**Crystals with the Heusler structure: lattice parameter a and Debye temperature**

The table below lists the lattice parameter a and Debye temperature of 16 crystals with the Heusler structure, all calculated with PBEsol in VASP.

```
crystal	a (Å)	elastic Debye temperature (K)
Mn2MoSi	5.7233	575
AlRu2Mo	6.0555	438
TiCo2Sn	6.0037	432
Ga2IrRu	6.0022	394
Al2CoAg	6.0004	370
ScInCu2	6.3212	346
Sc2NiPd	6.4061	346
TiInCu2	6.1654	344
LuZrRu2	6.5114	338
NbAlCu2	6.0418	334
Sc2ZnPd	6.5733	332
KNa2P	7.1628	312
Ca2AgSb	7.4397	263
KNa2Sb	7.6865	231
Hf2CoPd	6.4022	215
BaMg2Tl	7.6296	163
```

On the whole, a higher Debye temperature goes along with a smaller lattice parameter a in this set. The trend breaks for Sc2NiPd relative to NbAlCu2, where a higher Debye temperature (346 K rather than 334 K) comes with a lattice parameter a that is larger, namely 6.4061 Å rather than 6.0418 Å.